## Density and volume per atom in a set of crystals that contain sodium

The following table covers 8 crystals that contain sodium. Their density and volume per atom are not measured values but results of PET-OMat-S+D3(BJ) calculations that I carried out with UPET 0.3.1. I obtained the mean atomic mass from the formula, not from the calculations.

| crystal | structure | density (g/cm³) | volume per atom (Å³) | mean atomic mass (u) |
|---|---|---|---|---|
| NaLi3F4 | Pm-3m | 2.656 | 9.364 | 15 |
| Na3VO4 | I-42m | 2.559 | 14.915 | 23 |
| Na2PtH6 | Fm-3m | 4.535 | 10.053 | 27 |
| NaCl | zinc blende | 1.675 | 28.974 | 29 |
| Na2LiSb | Heusler | 3.147 | 23.046 | 44 |
| NaInS2 | R-3m | 4.080 | 20.544 | 50 |
| NaBiS2 | R-3m | 5.299 | 23.196 | 74 |
| NaAlTe2 | I4/mcm | 4.610 | 27.479 | 76 |

At 28.974 Å³, the volume per atom of NaCl is the largest in the set. The smallest volume per atom belongs to NaLi3F4, with 9.364 Å³. As a tendency, the volume per atom and the mean atomic mass rise together: the crystals whose volume per atom is larger are mostly those whose mean atomic mass is higher. NaCl does not fit this tendency: its volume per atom is larger than that of NaInS2 (28.974 Å³ against 20.544 Å³), yet its mean atomic mass is lower (29 u against 50 u). Na2LiSb and NaBiS2 are almost alike in volume per atom, at 23.046 Å³ and 23.196 Å³, while their mean atomic mass differs clearly, being 44 u for Na2LiSb and 74 u for NaBiS2.